## Crystals of space group P6_3/mmc that contain carbon, calculated elastic constant C12, lattice parameter a and transverse speed of sound

Listed here are 14 crystals of space group P6_3/mmc that contain carbon with their elastic constant C12, lattice parameter a and transverse speed of sound. I obtained every value from PBEsol calculations run in the unnamed plane-wave code.

| crystal | C12 (GPa) | a (Å) | transverse speed of sound (km/s) |
|---|---|---|---|
| Ti2Al3C4 | 146.7 | 3.233 | 6.2 |
| Ti3AlC2 | 81.0 | 3.050 | 5.6 |
| V4SiC3 | 162.6 | 2.905 | 5.4 |
| Nb3Al3C5 | 142.6 | 3.245 | 5.2 |
| TiNb2AlC2 | 108.4 | 3.080 | 4.7 |
| TiAlMo2C2 | 158.4 | 2.972 | 4.5 |
| Zr2AlC | 67.3 | 3.289 | 4.2 |
| Al2GeC | 91.2 | 3.082 | 4.1 |
| Hf3AlC2 | 80.3 | 3.261 | 3.4 |
| Zr2RuC | 102.0 | 3.210 | 3.2 |
| Hf2GaC | 78.5 | 3.254 | 3.1 |
| Nb2RuC | 202.3 | 3.045 | 3.1 |
| Zr2TlC | 72.0 | 3.345 | 3.0 |
| Nb2PbC | 100.1 | 3.267 | 2.8 |

Of all entries, Nb2RuC shows the highest elastic constant C12 (202.3 GPa) and Zr2AlC the lowest (67.3 GPa). As a rule, a higher elastic constant C12 goes with a smaller lattice parameter a here, with some exceptions.

Nb3Al3C5 and Ti3AlC2 go against this: Nb3Al3C5 has the higher elastic constant C12 of the two (142.6 GPa against 81.0 GPa), yet its lattice parameter a is larger (3.245 Å against 3.050 Å). Averaged over the 3 crystals that contain zirconium, the elastic constant C12 is 80.4 GPa. For the rest it is 122.9 GPa.